## Table of density, mean nearest-neighbour distance and net spin moment per atom: crystals of three elements

For this table we calculated the density, mean nearest-neighbour distance and net spin moment per atom of 17 crystals of three elements, using PBE as implemented in VASP 6.6.1. Mean atomic masses are taken from the formulas and are not part of the calculated output.

| crystal | mean atomic mass (u) | density (g/cm³) | mean nearest-neighbour distance (Å) | net moment per atom (μB) |
|---|---|---|---|---|
| Lu2Ga8Fe (P4/mmm) | 87.6 | 8.2 | 2.735 | 0.000 |
| Ti7Al4Cu3 (P4mm) | 45.3 | 4.9 | 2.756 | 0.019 |
| CeB5C (P4mm) | 29.5 | 5.1 | 1.785 | 0.035 |
| VWO5 (I4mm) | 45.0 | 4.4 | 1.831 | 0.036 |
| CoRuSi2 (P2_1) | 54.0 | 7.3 | 2.343 | 0.228 |
| Co4WMo3 (P-6m2) | 88.4 | 11.0 | 2.619 | 0.237 |
| NbCrN2 (P3m1) | 43.2 | 6.0 | 1.937 | 0.352 |
| Zr3AlCo8 (R3m) | 64.3 | 8.0 | 2.522 | 0.435 |
| CoSO4 (Cmcm) | 25.8 | 3.7 | 1.575 | 0.500 |
| CoNi9Pt2 (Cmmm) | 81.4 | 11.5 | 2.500 | 0.716 |
| CoNi2Pt (P4mm) | 92.8 | 12.6 | 2.521 | 0.848 |
| Co2Ni3Cu (Cm) | 59.6 | 8.9 | 2.455 | 0.875 |
| MnAlPt2 (Heusler) | 118.0 | 13.2 | 2.683 | 1.050 |
| TiCrCo4 (F-43m) | 55.9 | 7.7 | 2.468 | 1.135 |
| SmGa2Pd2 (I4/mmm) | 100.5 | 8.5 | 2.689 | 1.200 |
| EuAl3Ga (I4mm) | 60.5 | 4.9 | 2.712 | 1.393 |
| Fe2Co2Ni (Imm2) | 57.6 | 8.5 | 2.494 | 1.802 |

At the upper end of the mean nearest-neighbour distance range is Ti7Al4Cu3, with 2.756 Å. At the lower end is CoSO4, with 1.575 Å. As a rule of thumb for this set, the larger the mean nearest-neighbour distance, the higher the mean atomic mass, with some exceptions. The trend does not hold for Ti7Al4Cu3 and CoNi9Pt2. Ti7Al4Cu3 has a larger mean nearest-neighbour distance than CoNi9Pt2 (2.756 Å and 2.500 Å). Its mean atomic mass of 45.3 u is still lower than the 81.4 u of CoNi9Pt2.